# Calculated maximum atomic spin moment and density of states near the Fermi level for crystals that contain oxygen

This report covers 8 crystals that contain oxygen. Their maximum atomic spin moment and density of states near the Fermi level were obtained from PBE calculations carried out with Quantum ESPRESSO. We did not relax the structures with the same method. They had been relaxed with LDA before these calculations.

```json
[
  {"crystal": "ScTiO3", "structure": "R3c", "max. spin moment of an atom (μB)": 0.472, "DOS within 0.2 eV of the Fermi level (states/eV per atom)": 0.395},
  {"crystal": "AuRuC2O6", "structure": "R-3", "max. spin moment of an atom (μB)": 0.482, "DOS within 0.2 eV of the Fermi level (states/eV per atom)": 0.465},
  {"crystal": "SrRuO3", "structure": "I4/mcm", "max. spin moment of an atom (μB)": 0.862, "DOS within 0.2 eV of the Fermi level (states/eV per atom)": 0.495},
  {"crystal": "YFeO3", "structure": "R-3c", "max. spin moment of an atom (μB)": 1.783, "DOS within 0.2 eV of the Fermi level (states/eV per atom)": 0.720},
  {"crystal": "VFeO4", "structure": "Cmmm", "max. spin moment of an atom (μB)": 1.296, "DOS within 0.2 eV of the Fermi level (states/eV per atom)": 0.660},
  {"crystal": "Sr2RuSnO6", "structure": "I4/m", "max. spin moment of an atom (μB)": 1.059, "DOS within 0.2 eV of the Fermi level (states/eV per atom)": 0.499},
  {"crystal": "Sr2RuPbO6", "structure": "I4/m", "max. spin moment of an atom (μB)": 1.205, "DOS within 0.2 eV of the Fermi level (states/eV per atom)": 0.260},
  {"crystal": "SrFe2PbO6", "structure": "P4/mmm", "max. spin moment of an atom (μB)": 2.594, "DOS within 0.2 eV of the Fermi level (states/eV per atom)": 0.229}
]
```

Among these crystals, SrFe2PbO6 has the lowest density of states near the Fermi level, 0.229 states/eV per atom, while YFeO3 has the highest density of states near the Fermi level, 0.720 states/eV per atom. The density of states near the Fermi level does not follow the maximum atomic spin moment in any clear way across these crystals.